Substitution energy and maximum atomic spin moment of point defects in crystals that contain vanadium from calculation

For 6 point defects in crystals that contain vanadium, the following table gives the substitution energy and maximum atomic spin moment. These values come from calculations with rVV10, carried out in VASP.

```
crystal,crystal structure,defect,substitution energy (eV),max. spin moment of an atom (μB)
VWTe2Se2,P-6m2,"I-doped, cell of 24 atoms",-0.43,0.72
VSe2,CdI2 type,"I-doped, cell of 27 atoms",-0.18,0.88
ScVBr6,P-31m,"Ti-doped, cell of 48 atoms",1.47,1.98
TiVSn2Se8,Cm,"As-doped, cell of 24 atoms",0.71,1.12
VMoTe3S,P3m1,"Br-doped, cell of 24 atoms",-1.04,0.73
NbVS4,P-6m2,"Ru-doped, cell of 24 atoms",0.85,0.87
```

The two ends of the table in substitution energy are Ti-doped ScVBr6, with 1.47 eV, and Br-doped VMoTe3S, with -1.04 eV, the former having the highest substitution energy and the latter the lowest substitution energy. Crystals with a higher substitution energy tend to have a larger maximum atomic spin moment as well, although this is a tendency rather than a strict rule. I-doped VWTe2Se2 and Br-doped VMoTe3S run against this tendency. I-doped VWTe2Se2 has the higher substitution energy (-0.43 eV against -1.04 eV), while its maximum atomic spin moment of 0.72 μB is smaller than the 0.73 μB of Br-doped VMoTe3S. The defect energies refer to neutral defects, with atoms exchanged with the pure elements.